### Survey of minimum direct gap, electron affinity and ionisation energy across films with (100) faces

The table below lists the minimum direct gap, electron affinity and ionisation energy of 8 films with (100) faces, calculated with TASK in VASP. All structures were first relaxed using HSE06, and the present calculations were performed on these relaxed structures.

```
crystal,crystal structure,film,minimum direct gap (eV),electron affinity (eV),ionisation energy (eV)
SrZnAsF(100),P4/nmm,8.1 Å,2.14,1.4,3.5
K2S3(100),Cmc2_1,14.3 Å,2.35,2.4,4.7
MgSn2Pb2Se5(100),Imm2,8.3 Å,1.94,2.6,4.4
SrAlGaSe4(100),P4/nbm,7.7 Å,3.58,3.0,6.6
InAlN2(100),Pna2_1,8.6 Å,2.19,3.1,5.2
Cd4HgTe4Se(100),Imm2,9.1 Å,2.14,3.4,5.6
CdHgS2(100),Pna2_1,7.2 Å,2.10,3.8,5.9
TaNO(100),P2_1/c,14.7 Å,2.47,4.4,6.9
```

Crystals with a higher ionisation energy tend to have a larger electron affinity as well, although the trend is not without exceptions. One departure from the trend concerns SrAlGaSe4(100) and Cd4HgTe4Se(100). With 6.6 eV against 5.6 eV, SrAlGaSe4(100) has the higher ionisation energy, but its electron affinity (3.0 eV) is smaller than that of Cd4HgTe4Se(100) (3.4 eV). With an electron affinity of 4.4 eV, TaNO(100) stands at the top of the set. SrZnAsF(100) stands at the bottom, with 1.4 eV.